**Calculated band gaps of crystals that contain nitrogen**

This table gives calculated band gaps for 13 crystals that contain nitrogen. The method is PBE+D4, and the program is CP2K 2026.2. Before these calculations, all structures were relaxed with a different method, PBE. No calculation enters the mean atomic mass, which is fixed by the formula of each crystal.

| crystal | structure | mean atomic mass (u) | band gap (eV) |
|---|---|---|---|
| InN | zinc blende | 64.4 | 0.00 |
| InN | wurtzite | 64.4 | 0.00 |
| InN | NiAs type | 64.4 | 0.00 |
| LuSbPNF2 | Pm | 63.3 | 0.00 |
| Ga3As2N | P3m1 | 62.2 | 0.00 |
| Al3GaIn2N6 | Cm | 38.7 | 1.53 |
| Ga3AlN4 | R-3m | 36.5 | 1.06 |
| Al2GaN3 | Cm | 27.6 | 3.23 |
| MgZnSi2N4 | Pc | 25.2 | 3.36 |
| K2HN | R3m | 23.3 | 0.60 |
| AlN | wurtzite | 20.5 | 4.13 |
| AlN | rock salt | 20.5 | 4.31 |
| Si3N4 | P6_3/m | 20.0 | 4.16 |

In general, the mean atomic mass is lower where the band gap is larger, though not in every case. Compare Al3GaIn2N6 with K2HN: a larger band gap for Al3GaIn2N6 (1.53 eV against 0.60 eV) comes with a higher mean atomic mass (38.7 u against 23.3 u). For the band gap, the mean is 0.38 eV over the 4 crystals that contain indium and 2.32 eV over all others.